# Crystals of space group P-6m2: elastic constant C33, elastic constant C44, minimum optical phonon frequency and transverse speed of sound

This brief covers 19 crystals of space group P-6m2. Their elastic constant C33, elastic constant C44, minimum optical phonon frequency and transverse speed of sound, as listed in the table, were calculated with SevenNet-l3i5 in SevenNet 0.13.0.

| crystal | C33 (GPa) | C44 (GPa) | min. optical phonon at Γ (cm⁻¹) | transverse speed of sound (km/s) |
|---|---|---|---|---|
| TiCo6Mo | 349.36 | 55.69 | 79 | 2.571 |
| Ba2Sc2As2C | 123.27 | 18.43 | 43 | 1.963 |
| TiTaCo6 | 329.79 | 53.40 | 72 | 2.354 |
| In2CdGeO6 | 96.74 | 36.93 | -145 | 2.213 |
| VMo2C3 | 801.76 | 142.25 | 82 | 4.563 |
| GdYTe2 | 118.66 | 35.04 | 78 | 1.891 |
| Eu2Sc2As2C | 136.02 | 27.84 | 46 | 1.951 |
| MgCo4Ge | 323.77 | 29.02 | -96 | 2.666 |
| Al3Cu5 | 214.39 | 11.44 | -72 | 2.037 |
| TiNb2CN2 | 623.68 | 76.74 | 105 | 3.970 |
| Co3Cu5 | 333.36 | 22.68 | -86 | 2.124 |
| TaVN2 | 574.17 | 68.40 | 126 | 2.931 |
| TiCo6W | 369.46 | 63.96 | 87 | 2.662 |
| TiNbCo6 | 331.12 | 49.26 | 80 | 2.499 |
| AlGaIn2Se6 | 66.43 | 22.79 | -119 | 1.723 |
| FeCo2Ni | 808.56 | 90.65 | 117 | 3.427 |
| Ni2Pd | 343.08 | 56.05 | 59 | 2.481 |
| RbIn6Ni4 | 84.84 | 20.75 | 45 | 1.507 |
| Sr2NiCuP2 | 93.13 | 30.19 | 80 | 2.675 |

In general, the elastic constant C44 is higher where the minimum optical phonon frequency is higher, although the trend is not strict. The tendency does not hold for RbIn6Ni4 compared with In2CdGeO6. Although the minimum optical phonon frequency of RbIn6Ni4 is higher, 45 cm⁻¹ as opposed to -145 cm⁻¹, its elastic constant C44 of 20.75 GPa is lower than the 36.93 GPa of In2CdGeO6. A mean minimum optical phonon frequency of -73 cm⁻¹ is found for the 3 entries that contain indium, as against 50 cm⁻¹ for the others. Imaginary phonon frequencies appear in the table as negative values. When one occurs, the structure cannot be regarded as stable in this form.